Table of band gap and refractive index for crystals that contain calcium

Below are the band gap and refractive index of 8 crystals that contain calcium. None of these numbers are measured. They come from PBEsol calculations done in Quantum ESPRESSO. For the structures themselves, a relaxation with PBE was done first, and these calculations start from it. Keep in mind that the average atomic mass is simply worked out from the formula and involves no calculation of the crystal. One thing to be aware of is that PBEsol band gaps are usually smaller than measured band gaps.

| crystal | band gap (eV) | long-wavelength refractive index | mean atomic mass (u) |
|---|---|---|---|
| CaTiO3 (Amm2) | 2.310 | 2.364 | 27.2 |
| CaZrO3 (cubic perovskite) | 3.241 | 2.167 | 35.9 |
| CaCN2 (R-3m) | 3.445 | 1.840 | 20.0 |
| CsCaBr3 (cubic perovskite) | 4.215 | 1.738 | 82.5 |
| CsCaBrCl2 (P4/mmm) | 4.748 | 1.685 | 64.8 |
| CaCl2 (Pnnm) | 5.247 | 1.669 | 37.0 |
| CsCaCl3 (cubic perovskite) | 5.149 | 1.657 | 55.9 |
| CaF2 (fluorite) | 6.936 | 1.510 | 26.0 |

CaTiO3 has the highest refractive index, at 2.364, while CaF2 has the lowest, at 1.510. If you compare refractive indices and band gaps, the crystals with the higher refractive indices mostly have the smaller band gaps. CaCl2 goes against this. Its refractive index is higher than that of CsCaCl3 (1.669 against 1.657), yet its band gap is larger (5.247 eV against 5.149 eV).